### Longitudinal speed of sound, lattice parameter a, bulk modulus and transverse speed of sound in crystals of the Cu3Au type that contain indium, calculated values

Values of longitudinal speed of sound, lattice parameter a, bulk modulus and transverse speed of sound for 10 crystals of the Cu3Au type that contain indium. They were calculated in VASP with r2SCAN.

```
crystal  longitudinal speed of sound (km/s)  a (Å)  bulk modulus (GPa)  transverse speed of sound (km/s)
InCu3                                   4.5  3.813               129.7                               2.1
InAu3                                   3.1  4.193               128.6                               1.0
La3In                                   3.1  5.077                40.0                               1.7
CaIn3                                   3.4  4.690                42.4                               1.9
InPt3                                   4.2  4.018               221.0                               2.0
InPd3                                   4.4  4.006               161.5                               2.0
ScIn3                                   3.7  4.497                64.5                               1.9
InAg3                                   3.5  4.191                93.0                               1.5
BaIn3                                   3.1  4.995                33.6                               1.9
YIn3                                    3.7  4.617                60.5                               2.0
```

Lattice parameter a ranges from 3.813 Å for InCu3 to 5.077 Å for La3In. The lattice parameter a mostly runs against the bulk modulus. A higher bulk modulus tends to mean a smaller lattice parameter a.

InPt3 goes against this: its bulk modulus is higher than that of InCu3 (221.0 GPa against 129.7 GPa), yet its lattice parameter a is larger (4.018 Å against 3.813 Å). The series InCu3 3.813 Å, InAg3 4.191 Å, InAu3 4.193 Å replaces one element by the next one down its group. The lattice parameter a increases every time.